The bulk modulus and minimum optical phonon frequency of crystals of space group P-43m

For this comparison I took 11 crystals of space group P-43m and calculated their bulk modulus and minimum optical phonon frequency with PET-OMat-S+D3(BJ), using UPET 0.3.1.

<table>
<tr><th>crystal</th><th>bulk modulus (GPa)</th><th>min. optical phonon at Γ (cm⁻¹)</th></tr>
<tr><td>Hg4Te3Se</td><td>39.6</td><td>10</td></tr>
<tr><td>Cd4Te3Se</td><td>42.8</td><td>28</td></tr>
<tr><td>Mg3HgSe4</td><td>49.5</td><td>33</td></tr>
<tr><td>Ga3InSb4</td><td>46.9</td><td>37</td></tr>
<tr><td>Zn4Te3Se</td><td>50.5</td><td>44</td></tr>
<tr><td>Mg4Te3Se</td><td>40.5</td><td>46</td></tr>
<tr><td>Mg3PbSe4</td><td>41.9</td><td>49</td></tr>
<tr><td>In4SbP3</td><td>55.7</td><td>52</td></tr>
<tr><td>Zn4TeSe3</td><td>58.1</td><td>59</td></tr>
<tr><td>Al4SbAs3</td><td>67.3</td><td>74</td></tr>
<tr><td>Al4As3P</td><td>76.0</td><td>91</td></tr>
</table>

I see a general tendency for the minimum optical phonon frequency to be higher when the bulk modulus is higher. It is a tendency, not a law. The tendency does not hold for Mg3HgSe4 compared with Mg4Te3Se. Although the bulk modulus of Mg3HgSe4 is higher (49.5 GPa against 40.5 GPa), its minimum optical phonon frequency, 33 cm⁻¹, is lower than the 46 cm⁻¹ of Mg4Te3Se.

A further case is Ga3InSb4 compared with Mg3PbSe4. Here Ga3InSb4 has the higher bulk modulus (46.9 GPa, against 41.9 GPa for Mg3PbSe4), and still its minimum optical phonon frequency of 37 cm⁻¹ is lower than the 49 cm⁻¹ I obtained for Mg3PbSe4. Averaging the minimum optical phonon frequency gives 38 cm⁻¹ for the 7 crystals that contain selenium and 64 cm⁻¹ for all the others.